## Calculated minimum direct gap, electron affinity and ionisation energy of films with (10-10) faces

The table below lists the minimum direct gap, electron affinity and ionisation energy of 10 films with (10-10) faces, all calculated with PBEsol in GPAW 26.7.0. The calculations were done on structures relaxed beforehand with a separate method, r2SCAN.

```json
[
  {"crystal": "KBiS2(10-10)", "crystal structure": "R-3m", "film": "7.2 Å", "minimum direct gap (eV)": 0.16, "electron affinity (eV)": 4.24, "ionisation energy (eV)": 4.4},
  {"crystal": "KAlMo2O8(10-10)", "crystal structure": "P-3m1", "film": "4.9 Å", "minimum direct gap (eV)": 0.68, "electron affinity (eV)": 5.87, "ionisation energy (eV)": 6.3},
  {"crystal": "ZnO(10-10)", "crystal structure": "wurtzite", "film": "8.5 Å", "minimum direct gap (eV)": 0.99, "electron affinity (eV)": 4.84, "ionisation energy (eV)": 5.8},
  {"crystal": "HgSe(10-10)", "crystal structure": "P3_121", "film": "6.2 Å", "minimum direct gap (eV)": 1.07, "electron affinity (eV)": 4.50, "ionisation energy (eV)": 5.6},
  {"crystal": "Cd3TeSe2(10-10)", "crystal structure": "P6_3mc", "film": "7.6 Å", "minimum direct gap (eV)": 1.13, "electron affinity (eV)": 4.29, "ionisation energy (eV)": 5.4},
  {"crystal": "ZnHgS2(10-10)", "crystal structure": "P6_3mc", "film": "3.4 Å", "minimum direct gap (eV)": 1.41, "electron affinity (eV)": 4.08, "ionisation energy (eV)": 5.5},
  {"crystal": "ZnSe(10-10)", "crystal structure": "wurtzite", "film": "10.4 Å", "minimum direct gap (eV)": 1.70, "electron affinity (eV)": 4.01, "ionisation energy (eV)": 5.7},
  {"crystal": "MgCd5SeS5(10-10)", "crystal structure": "P31m", "film": "12.4 Å", "minimum direct gap (eV)": 1.75, "electron affinity (eV)": 4.43, "ionisation energy (eV)": 6.2},
  {"crystal": "SiC(10-10)", "crystal structure": "P6_3mc", "film": "5.4 Å, H-capped", "minimum direct gap (eV)": 3.16, "electron affinity (eV)": 1.82, "ionisation energy (eV)": 5.0},
  {"crystal": "CsCdBr3(10-10)", "crystal structure": "P6_3/mmc", "film": "6.6 Å", "minimum direct gap (eV)": 3.19, "electron affinity (eV)": 2.60, "ionisation energy (eV)": 5.8}
]
```

Of all the crystals in the table, CsCdBr3(10-10) has the largest minimum direct gap, 3.19 eV, and KBiS2(10-10) the smallest, 0.16 eV. If we order the crystals by electron affinity, the minimum direct gap mostly decreases along the list, so a larger electron affinity tends to come with a smaller minimum direct gap. A case that runs against it is HgSe(10-10), whose electron affinity of 4.50 eV exceeds the 4.24 eV of KBiS2(10-10), while its minimum direct gap of 1.07 eV is larger than the value for KBiS2(10-10), 0.16 eV.